## Crystals with the zinc-blende structure compared by densities

For 15 crystals with the zinc-blende structure we calculated the densities with revPBE+D3(BJ), running VASP, and the results are summarised below. Unlike the other columns, the mean atomic mass comes straight from the formula rather than from the calculations.

| crystal | density (g/cm³) | mean atomic mass (u) |
|---|---|---|
| SiC | 3.28 | 20 |
| ZnS | 4.22 | 49 |
| InP | 4.79 | 73 |
| CuI | 6.04 | 95 |
| MnS | 4.95 | 43 |
| GaAs | 5.33 | 72 |
| BeS | 2.50 | 21 |
| AlAs | 3.78 | 51 |
| BAs | 5.32 | 43 |
| HgSe | 7.95 | 140 |
| GaF | 3.00 | 44 |
| CdS | 4.81 | 72 |
| CdSe | 5.61 | 96 |
| AuW | 13.34 | 190 |
| InAs | 5.58 | 95 |

In most cases a crystal with a higher mean atomic mass also has a higher density. The tendency does not hold for AlAs against MnS: the mean atomic mass is higher for AlAs (51 u against 43 u), whereas its density is lower (3.78 g/cm³ against 4.95 g/cm³). Although its atoms are heavier, AlAs is the less dense of the two. Its volume per atom is 22.40 Å³, against 14.59 Å³ for MnS. InP and BAs go against the tendency too. Although the mean atomic mass of InP (73 u) is higher than that of BAs (43 u), the density of InP (4.79 g/cm³) is lower than that of BAs (5.32 g/cm³). With a volume per atom of 25.28 Å³ against 13.39 Å³ for BAs, InP ends up less dense even though its atoms are heavier. The series BAs 5.32 g/cm³, AlAs 3.78 g/cm³, GaAs 5.33 g/cm³, InAs 5.58 g/cm³ changes one element down a group, but the density neither rises nor falls throughout.